We calculated the formation energy and Drude plasma energy of 11 crystals that contain copper with r2SCAN+rVV10, using the unnamed plane-wave code. The results are collected in the table.

<table>
<tr><th>crystal</th><th>formation energy (eV/atom)</th><th>Drude plasma energy (eV)</th></tr>
<tr><td>CuSn2 (fluorite)</td><td>0.07</td><td>8.851</td></tr>
<tr><td>Al3Cu2Ag (P4/mmm)</td><td>-0.10</td><td>7.383</td></tr>
<tr><td>CuW (P4/mmm)</td><td>0.40</td><td>6.827</td></tr>
<tr><td>AlCuPd2 (P4/mmm)</td><td>-0.62</td><td>4.950</td></tr>
<tr><td>AlCuRh2 (P4/mmm)</td><td>-0.56</td><td>4.910</td></tr>
<tr><td>AlCuPt2 (P4/mmm)</td><td>-0.74</td><td>4.359</td></tr>
<tr><td>AlNi2Cu (P4/mmm)</td><td>-0.38</td><td>4.046</td></tr>
<tr><td>TiAlCuIr (F-43m)</td><td>-0.71</td><td>3.934</td></tr>
<tr><td>TiAlCuRh (F-43m)</td><td>-0.67</td><td>3.919</td></tr>
<tr><td>TiAlNiCu (F-43m)</td><td>-0.51</td><td>3.316</td></tr>
<tr><td>TiAlCuPt (F-43m)</td><td>-0.77</td><td>1.865</td></tr>
</table>

There was a general trend in the table for the formation energy to be higher when the Drude plasma energy was higher. The trend did not hold for AlCuPt2 and TiAlNiCu: AlCuPt2 had the higher Drude plasma energy (4.359 eV, against 3.316 eV for TiAlNiCu), but its formation energy, -0.74 eV/atom, was lower than that of TiAlNiCu, -0.51 eV/atom. We saw the same kind of deviation for AlCuPd2 and AlNi2Cu. Here AlCuPd2 showed the higher Drude plasma energy (4.950 eV, compared with 4.046 eV for AlNi2Cu), but the formation energy computed for AlCuPd2, -0.62 eV/atom, was lower than the -0.38 eV/atom computed for AlNi2Cu. At the top of the range for Drude plasma energy was CuSn2 with 8.851 eV. At the bottom was TiAlCuPt with 1.865 eV. The 4 crystals that contain titanium had a mean Drude plasma energy of 3.259 eV, the others one of 5.904 eV.